**Calculated maximum atomic spin moment, change in volume per atom, gap between filled and empty levels and distance to the site's neighbours of point defects in crystals that contain germanium**

For 6 point defects in crystals that contain germanium, the maximum atomic spin moment, change in volume per atom, gap between filled and empty levels and distance to the site's neighbours were calculated with r2SCAN, using the unnamed code. The results are given in the following table.

```json
[
  {"crystal": "Li2GeO3", "crystal structure": "Cmc2_1", "defect": "Al-doped, cell of 36 atoms", "max. spin moment of an atom (μB)": 0.37, "change in volume (%)": -0.199, "gap between filled and empty levels (eV)": 0.620, "mean distance to neighbours (Å)": 1.7557},
  {"crystal": "SiGe", "crystal structure": "zinc blende", "defect": "Na-doped, cell of 54 atoms", "max. spin moment of an atom (μB)": 0.15, "change in volume (%)": 0.898, "gap between filled and empty levels (eV)": 0.000, "mean distance to neighbours (Å)": 2.7696},
  {"crystal": "Th2SiGeO8", "crystal structure": "I-4m2", "defect": "In-doped, cell of 48 atoms", "max. spin moment of an atom (μB)": 0.05, "change in volume (%)": 1.776, "gap between filled and empty levels (eV)": 0.000, "mean distance to neighbours (Å)": 2.0106},
  {"crystal": "Hf3Ge3N8", "crystal structure": "Imm2", "defect": "12.5% C", "max. spin moment of an atom (μB)": 0.38, "change in volume (%)": 2.595, "gap between filled and empty levels (eV)": 0.144, "mean distance to neighbours (Å)": 2.1455},
  {"crystal": "MgGeO3", "crystal structure": "R-3", "defect": "Au-doped, cell of 40 atoms", "max. spin moment of an atom (μB)": 0.50, "change in volume (%)": 2.680, "gap between filled and empty levels (eV)": 0.000, "mean distance to neighbours (Å)": 2.2748},
  {"crystal": "Mg2GeO4", "crystal structure": "spinel", "defect": "P-doped, cell of 56 atoms", "max. spin moment of an atom (μB)": 0.39, "change in volume (%)": 3.314, "gap between filled and empty levels (eV)": 0.000, "mean distance to neighbours (Å)": 2.1159}
]
```

The maximum atomic spin moment and the change in volume per atom tended to rise together: where the maximum atomic spin moment was larger, the change in volume per atom was usually larger as well. A comparison of Al-doped Li2GeO3 and In-doped Th2SiGeO8 gave a contrary result: Al-doped Li2GeO3 had a larger maximum atomic spin moment (0.37 μB, against 0.05 μB for In-doped Th2SiGeO8), but its change in volume per atom was smaller (-0.199 %, against 1.776 %).